Table of mean nearest-neighbour distance and density for crystals of three elements

The following table contains the mean nearest-neighbour distance and density of 13 crystals of three elements. None of the values are measured. They were obtained from calculations with PET-OMat-S+D3(BJ) in UPET 0.3.1. Unlike the other columns, the mean atomic mass is not calculated but is fixed by the chemical formula.

| crystal | structure | mean nearest-neighbour distance (Å) | mean atomic mass (u) | density (g/cm³) |
|---|---|---|---|---|
| Na2CO3 | C2/m | 1.67 | 17.7 | 2.573 |
| AlB3P4 | P-6m2 | 1.98 | 22.9 | 2.096 |
| YAl7N8 | Cmmm | 2.00 | 24.4 | 4.471 |
| RbKH2 | P4/mmm | 2.89 | 31.6 | 2.182 |
| Al4GaP5 | Imm2 | 2.36 | 33.3 | 2.728 |
| Na2LiSb | Heusler | 3.11 | 43.7 | 3.147 |
| Al3Se2S | Cm | 2.38 | 45.2 | 3.184 |
| Cu5AgCl6 | P3m1 | 2.29 | 53.2 | 4.485 |
| Zr4Ru2N | Fd-3m | 2.46 | 83.0 | 8.375 |
| ZrSnSe4 | I-4 | 2.55 | 87.6 | 4.878 |
| In4SbAs3 | P-43m | 2.68 | 100.7 | 5.541 |
| MoTeSe | P-3m1 | 2.59 | 100.8 | 7.615 |
| Sb6Te8Se | Cm | 2.99 | 122.0 | 6.506 |

The highest density in the table belongs to Zr4Ru2N (8.375 g/cm³), while AlB3P4 has the lowest (2.096 g/cm³). As a rule, though not without exceptions, the crystals whose mean atomic mass is higher are also those whose density is higher. The comparison of Al4GaP5 with YAl7N8 runs against this pattern. Although Al4GaP5 has a higher mean atomic mass (33.3 u versus 24.4 u), its density of 2.728 g/cm³ is lower than that of YAl7N8 (4.471 g/cm³). The atoms of Al4GaP5 occupy more room than those of YAl7N8, at 20.2 Å³ against 9.0 Å³ per atom. This is why Al4GaP5 is less dense even though its atoms are heavier. In4SbAs3 also departs from the tendency. Its mean atomic mass of 100.7 u is higher than the 83.0 u of Zr4Ru2N, yet its density, 5.541 g/cm³, is lower than that of Zr4Ru2N, which is 8.375 g/cm³. The lower density of In4SbAs3 compared with Zr4Ru2N comes from the space its atoms occupy. The volume per atom is 30.2 Å³ for In4SbAs3 and 16.5 Å³ for Zr4Ru2N, which outweighs the heavier atoms of In4SbAs3. The 4 crystals that contain aluminium have a mean density of 3.120 g/cm³, compared with 5.034 g/cm³ for the others.